We ran MACE-MPA-0 calculations in MACE for 13 crystals of space group I-42m that contain oxygen. The table shows the resulting mean nearest-neighbour distance and density. Note the difference: the mean atomic mass is not computed. It is fixed by the formula.

```
crystal    mean nearest-neighbour distance (Å)  density (g/cm³)  mean atomic mass (u)
SrCaTi2O6                                2.085             4.46                  31.9
ZrTi2GeO8                                1.876             5.04                  32.3
BaCaTi2O6                                2.120             4.95                  36.9
LuScAl2O6                                1.937             6.31                  37.0
VCu3O4                                   1.899             5.19                  38.2
SrCaZr2O6                                2.202             4.81                  40.6
SrCaRu2O6                                2.099             5.80                  42.6
KTi2BiO6                                 2.094             6.09                  44.0
BaCaRu2O6                                2.127             6.23                  47.6
Al2SnPbO6                                2.019             7.23                  47.6
KLaSn2O6                                 2.187             6.22                  51.1
SrCaHf2O6                                2.176             7.12                  58.1
BaZr2PbO6                                2.253             6.89                  62.3
```

Crystals with a larger mean nearest-neighbour distance tend to have a higher mean atomic mass as well. Compare BaCaTi2O6 (mean nearest-neighbour distance 2.120 Å, mean atomic mass 36.9 u) with Al2SnPbO6 (mean nearest-neighbour distance 2.019 Å, mean atomic mass 47.6 u). BaCaTi2O6 has the larger mean nearest-neighbour distance, yet the lower mean atomic mass.